This table covers 7 crystals that contain zirconium. For each one it gives the width of the top valence band and density. We calculated these with r2SCAN, using the unnamed code.

| crystal | top valence band width (eV) | density (g/cm³) |
|---|---|---|
| ZrSiO4 (I4_1/amd) | 0.9 | 4.6 |
| ZrO2 (P2_1/c) | 0.7 | 5.8 |
| ZrO2 (Pca2_1) | 0.8 | 6.0 |
| ZrO2 (P4_2/nmc) | 0.9 | 6.0 |
| BaZrO3 (cubic perovskite) | 0.9 | 6.2 |
| ZrO2 (fluorite) | 1.7 | 6.2 |
| PbZrO3 (Amm2) | 1.2 | 7.8 |

The largest width of the top valence band belongs to ZrO2 (fluorite), with 1.7 eV. The smallest width of the top valence band belongs to ZrO2 (P2_1/c), with 0.7 eV. In most cases, a larger width of the top valence band goes with a higher density. There may be exceptions. ZrSiO4 does not fit the trend when compared with ZrO2 (Pca2_1). It has the larger width of the top valence band of the two (0.9 eV and 0.8 eV). However, its density is lower (4.6 g/cm³ and 6.0 g/cm³).